### On the gap between filled and empty levels and maximum atomic spin moment of point defects in crystals that contain nitrogen

Below are gap between filled and empty levels and maximum atomic spin moment of 14 point defects in crystals that contain nitrogen, all computed with LDA using GPAW.

```
crystal    crystal structure                                      defect  gap between filled and empty levels (eV)  max. spin moment of an atom (μB)
Ge4SN4O                   Cm   N vacancy (site 2 of 2), cell of 29 atoms                                     0.074                              0.11
Al2PN                    R3m                 P vacancy, cell of 27 atoms                                     0.000                              0.11
Al2GaN3                P-3m1            N interstitial, cell of 25 atoms                                     0.000                              0.12
AlBN2                      –           Si-doped, sheet, cell of 32 atoms                                     0.407                              0.12
Si9Ge3N16                 P1  N vacancy (site 8 of 16), cell of 27 atoms                                     0.214                              0.16
Si2GeN4               P2_1/m                   S-doped, cell of 28 atoms                                     0.000                              0.18
BN                         –           Ge-doped, sheet, cell of 32 atoms                                     0.673                              0.18
Si3Ge3N8                 P-6            N interstitial, cell of 29 atoms                                     0.657                              0.18
MgSiN2                Pna2_1                   C-doped, cell of 32 atoms                                     0.198                              0.19
Mg2SiSnN4                I-4            N interstitial, cell of 33 atoms                                     0.502                              0.20
ScAlN2                   R3m                  Si-doped, cell of 28 atoms                                     0.346                              0.20
AlN                 wurtzite                Al vacancy, cell of 35 atoms                                     0.201                              0.22
Si3N4                  I-43d                Si vacancy, cell of 27 atoms                                     0.000                              0.23
Ge3N4                 P6_3/m            N interstitial, cell of 29 atoms                                     0.195                              0.29
```

No clear link between the maximum atomic spin moment and the gap between filled and empty levels appears here.